The following table gives 7 crystals that contain oxygen together with their net spin moments per atom, as obtained from r2SCAN+rVV10 calculations run in the unnamed plane-wave code. Keep in mind that a different method, PBE, was used to relax the crystal structures before these calculations were done. The mean atomic mass in the table is not a calculated result. It follows directly from the chemical formula.

```
crystal,mean atomic mass (u),net moment per atom (μB)
ZnCoO2 (Cm),39.08,0.0
FeAgO2 (Cmcm),48.93,0.0
MnZnO2 (P1),38.08,0.0
Be3CuO4 (Amm2),19.32,0.1
NbCr3O8 (Pm),31.41,0.6
FeCoO3 (R3c),32.55,1.4
LaGd3O6 (P3m1),70.67,2.1
```

In this table the mean atomic mass and the net spin moment per atom show no clear relation to each other.